### Table of maximum atomic spin moment and density of states near the Fermi level for point defects in crystals that contain nickel

FLEUR MaX-R8.1 was used with LDA to calculate the maximum atomic spin moment and density of states near the Fermi level of 8 point defects in crystals that contain nickel. The table gives the results. The crystal structures were relaxed beforehand with PBEsol.

| crystal | crystal structure | defect | max. spin moment of an atom (μB) | DOS within 0.4 eV of the Fermi level (states/eV per atom) |
|---|---|---|---|---|
| Mn6Ni16Ge7 | Fm-3m | Pb-doped, cell of 29 atoms | 3.5 | 0.693 |
| FeCoNiPt | Pmmm | 25% Al | 2.7 | 0.992 |
| FeCo2Ni | P4/mmm | 25% Al | 2.4 | 1.186 |
| MnNiP | P-62m | 16.7% Se | 2.0 | 0.757 |
| Co3Ni3Pt2 | Pmmm | 16.7% Pd | 1.8 | 1.341 |
| NiRu2 | P-3m1 | 25% Co | 1.3 | 1.386 |
| Ni | fcc | Ta-doped, cell of 27 atoms | 0.6 | 1.546 |
| AlNi3 | Cu3Au type | 25% Ge | 0.0 | 1.025 |

The maximum atomic spin moment ranges from 0.0 μB for AlNi3 with 25% Ge to 3.5 μB for Pb-doped Mn6Ni16Ge7. In most pairs of crystals, the one with the higher density of states near the Fermi level has the smaller maximum atomic spin moment. Co3Ni3Pt2 with 16.7% Pd and AlNi3 with 25% Ge break the tendency. With 1.341 states/eV per atom, the density of states near the Fermi level of Co3Ni3Pt2 with 16.7% Pd is higher than the 1.025 states/eV per atom of AlNi3 with 25% Ge. Its maximum atomic spin moment, 1.8 μB, is larger than the 0.0 μB of AlNi3 with 25% Ge.